# Layer spacing, energy above the bulk, mean nearest-neighbour distance and band gap for sheets that contain gallium

For each of 8 sheets that contain gallium, the file records the layer spacing, energy above the bulk, mean nearest-neighbour distance and band gap as calculated with PBE+D3(BJ) using VASP 6.6.1.

| crystal | form | layer spacing (Å) | energy above the bulk (J/m²) | mean nearest-neighbour distance (Å) | band gap (eV) |
|---|---|---|---|---|---|
| LiGaCl4 | 3 layers | 5.83 | 0.210 | 2.3823 | 3.28 |
| GaTeCl | 3 layers | 7.19 | 0.269 | 2.3522 | 2.18 |
| Ga4TeSe3 | 2 layers | 8.24 | 0.294 | 2.4842 | 1.23 |
| GaIn3Se3S | 2 layers | 8.20 | 0.301 | 2.5399 | 1.11 |
| GaTlSeS | 4 layers | 8.03 | 0.343 | 2.5378 | 0.00 |
| GaSbTe3 | 2 layers | 9.75 | 0.517 | 2.8942 | 0.00 |
| GaAsP2 | 2 layers | 5.97 | 0.988 | 2.3437 | 0.00 |
| AlGaO3 | 3 layers | 6.88 | 1.072 | 1.8412 | 0.00 |

There is a broad tendency for a larger mean nearest-neighbour distance to go with a larger layer spacing. The trend does not hold for LiGaCl4 and AlGaO3. Although LiGaCl4 has the larger mean nearest-neighbour distance of the two (2.3823 Å versus 1.8412 Å), its layer spacing of 5.83 Å is smaller than that of AlGaO3 (6.88 Å). GaSbTe3 has the largest layer spacing of all entries, at 9.75 Å. At the other end is LiGaCl4, with 5.83 Å.